### Calculated maximum zone-centre phonon frequency without LO shift, formation energy and lattice parameter a for crystals of space group Pm-3m that contain nitrogen

The table below lists the maximum zone-centre phonon frequency without LO shift, formation energy and lattice parameter a of 13 crystals of space group Pm-3m that contain nitrogen, all calculated with PBE in VASP.

| crystal | max. phonon at Γ, no LO shift (cm⁻¹) | formation energy (eV/atom) | a (Å) |
|---|---|---|---|
| ZnCo3N | 580.38 | -0.1074 | 3.7432 |
| ZnNi3N | 578.46 | -0.1494 | 3.7676 |
| PdCu3N | 574.27 | 0.1110 | 3.8893 |
| Ti3AlN | 627.82 | -0.9551 | 4.1278 |
| Mg3ZnN | 484.17 | -0.3262 | 4.2888 |
| NbMo3N4 | 383.59 | -0.2972 | 4.3573 |
| YTi3N4 | 678.95 | -1.5140 | 4.4347 |
| Sc3InN | 461.21 | -1.1245 | 4.4739 |
| ZnCd3N | 346.00 | 0.5173 | 4.6357 |
| YSc3N | 272.45 | -0.5217 | 4.6456 |
| GaCd3N | 331.96 | 0.5032 | 4.6526 |
| ScIn3N4 | 470.92 | -0.1952 | 4.6680 |
| Y4PN3 | 410.99 | -1.4321 | 5.1344 |

The highest maximum zone-centre phonon frequency without LO shift in the table belongs to YTi3N4 (678.95 cm⁻¹), and the lowest to YSc3N (272.45 cm⁻¹). A larger lattice parameter a usually goes with a lower maximum zone-centre phonon frequency without LO shift in this table. A case that does not fit is the comparison of YTi3N4 (lattice parameter a 4.4347 Å, maximum zone-centre phonon frequency without LO shift 678.95 cm⁻¹) with PdCu3N (lattice parameter a 3.8893 Å, maximum zone-centre phonon frequency without LO shift 574.27 cm⁻¹), where the larger lattice parameter a is accompanied by a higher maximum zone-centre phonon frequency without LO shift.